## Table of crystals that contain oxygen: density of states near the Fermi level and maximum atomic spin moment

Below, the density of states near the Fermi level and maximum atomic spin moment of 18 crystals that contain oxygen are shown. These values were obtained from LDA+U calculations in GPAW 26.7.0. Relaxation of the structures was done beforehand, with PBE.

```
crystal             DOS within 0.2 eV of the Fermi level (states/eV per atom)  max. spin moment of an atom (μB)
SrMn2O3 (Cmmm)                                                           0.29                              4.14
BaMn2O3 (Cmmm)                                                           0.32                              4.13
Li4MnCuO4 (P2/m)                                                         0.30                              4.11
FeRuBi2O6 (R3)                                                           0.48                              4.02
FeRuSb2O6 (R3)                                                           0.49                              4.00
LaTiFe2O6 (P3m1)                                                         0.21                              3.97
Mn2SbAsO6 (R3m)                                                          0.13                              3.95
MnBiO3 (R3m)                                                             0.12                              3.90
NaNb2FeO6 (P4/mmm)                                                       0.32                              3.49
Li4FeCuO4 (P2/m)                                                         0.14                              3.48
BaCr2Bi2O (P4/mmm)                                                       0.38                              3.37
LaCoSO2 (Pmm2)                                                           0.27                              1.94
VWO4 (Cmmm)                                                              0.23                              1.83
Ni2CuO3 (I4/mmm)                                                         0.38                              1.74
LaLu2TiO6 (P3m1)                                                         0.23                              0.74
LaTiBi2O6 (P3m1)                                                         0.43                              0.64
TlCuC2O6 (R-3)                                                           0.39                              0.35
RuBiO3 (R3m)                                                             0.68                              0.01
```

The maximum atomic spin moment and the density of states near the Fermi level are not related in any clear way here. If only the 3 crystals that contain ruthenium are taken, the mean density of states near the Fermi level is 0.55 states/eV per atom. For the others, the mean is 0.28 states/eV per atom. The density of states near the Fermi level ranges from 0.12 states/eV per atom for MnBiO3 to 0.68 states/eV per atom for RuBiO3. A close pair in maximum atomic spin moment is formed by FeRuSb2O6 and Mn2SbAsO6, with 4.00 μB and 3.95 μB. In density of states near the Fermi level they are clearly apart: 0.49 states/eV per atom and 0.13 states/eV per atom.